# Crystals that contain gallium: formation energy and mean nearest-neighbour distance

The values in the following table are formation energy and mean nearest-neighbour distance for 15 crystals that contain gallium, all computed with PET-MAD-S 1.6 in UPET 0.3.1.

```
crystal,structure,formation energy (eV/atom),mean nearest-neighbour distance (Å)
Ga3InP4,Pm-3m,-0.003,2.613
YGaN2,P-4m2,-1.006,2.066
Th2Ga,I4/mcm,-0.467,3.080
AlGaCuSe4,I-4,-0.646,2.402
YGa2InN4,Pmmm,-0.416,2.243
GaIn3Te4,Cmcm,-0.387,2.851
AlGa2In3P6,Cm,-0.453,2.413
YGa2BN4,P3m1,-0.569,1.840
Ga4InSb3P2,R3m,-0.276,2.497
Ga2TeSe,P4/mbm,-0.363,2.626
YGa3,P6_3/mmc,-0.563,2.819
Al2GaInP4,Cm,-0.576,2.381
GaSn11,Cm,0.135,2.966
ScAl2GaN4,P4mm,-1.283,2.001
Al2GaInN4,P4/mmm,-0.613,2.028
```

On the whole, the mean nearest-neighbour distance rises with the formation energy: where the formation energy is higher, the mean nearest-neighbour distance is mostly larger too. For Ga3InP4 and Th2Ga the order is different: Ga3InP4 has the higher formation energy (-0.003 eV/atom versus -0.467 eV/atom), while its mean nearest-neighbour distance (2.613 Å) is smaller than that of Th2Ga (3.080 Å). A pair close in formation energy but not in mean nearest-neighbour distance is YGa2BN4 and Al2GaInP4: formation energy -0.569 eV/atom and -0.576 eV/atom, mean nearest-neighbour distance 1.840 Å and 2.381 Å.

These results say nothing about whether every one of these crystals can actually be made, and some are known only from calculations.